For 9 films that contain germanium, the ionisation energy and electron affinity were calculated with PBE, using GPAW, and are given in the following table.

| crystal | crystal structure | film | ionisation energy (eV) | electron affinity (eV) |
|---|---|---|---|---|
| TiPtGe(110) | half-Heusler | 4.2 Å | 4.27 | 4.14 |
| GeSnSb2Te5(010) | Cm | 6.2 Å | 4.51 | 3.80 |
| Ge2N2O(010) | Cmc2_1 | 5.8 Å | 6.41 | 4.88 |
| Hf2Ge3O10(001) | – | 7 Å, Hf at the surface | 3.80 | 2.42 |
| Si6GeC(11-20) | P3m1 | 9.2 Å | 4.93 | 4.52 |
| Si3Ge5C2(010) | Cm | 7.3 Å | 4.81 | 4.48 |
| Ge2SnTe2S(010) | Cm | 8.4 Å | 4.75 | 3.95 |
| GePb2C(11-20) | R3m | 4.1 Å | 4.40 | 3.93 |
| SiGe5(11-20) | P3m1 | 6.0 Å, H-capped | 4.67 | 3.40 |

The largest electron affinity in the table belongs to Ge2N2O(010), with 4.88 eV, and the smallest to Hf2Ge3O10(001), with 2.42 eV. The electron affinity and the ionisation energy tend to rise together across the table. Of TiPtGe(110) and SiGe5(11-20), it is TiPtGe(110) that has the larger electron affinity (4.14 eV, against 3.40 eV for SiGe5(11-20)). Its ionisation energy, however, is lower: 4.27 eV against 4.67 eV.